The 7 crystals that contain oxygen in the table below were calculated with r2SCAN in the unnamed plane-wave code, and for each we give the density of states near the Fermi level, longitudinal speed of sound and transverse speed of sound.

| crystal | structure | DOS within 0.2 eV of the Fermi level (states/eV per atom) | longitudinal speed of sound (km/s) | transverse speed of sound (km/s) |
|---|---|---|---|---|
| Ba3O | P6_3/mcm | 1.296 | 2.4 | 1.23 |
| CuO | P4_2/mmc | 0.554 | 5.7 | 1.98 |
| LaWO4 | Cmmm | 0.394 | 5.7 | 2.64 |
| IrO2 | I4_1/amd | 0.585 | 5.6 | 2.82 |
| TiInO3 | cubic perovskite | 0.263 | 7.1 | 3.59 |
| NbO2 | I4_1/amd | 0.240 | 7.6 | 4.16 |
| NbO2 | rutile | 0.465 | 8.2 | 4.20 |

At the top end of the longitudinal speed of sound values sits NbO2 (rutile) with 8.2 km/s. At the bottom end is Ba3O with 2.4 km/s. As a rule, though not a strict one, the longitudinal speed of sound increases along with the transverse speed of sound. One departure concerns IrO2 and CuO. With 2.82 km/s, IrO2 has a higher transverse speed of sound than CuO with 1.98 km/s, but its longitudinal speed of sound is lower: 5.6 km/s compared with 5.7 km/s.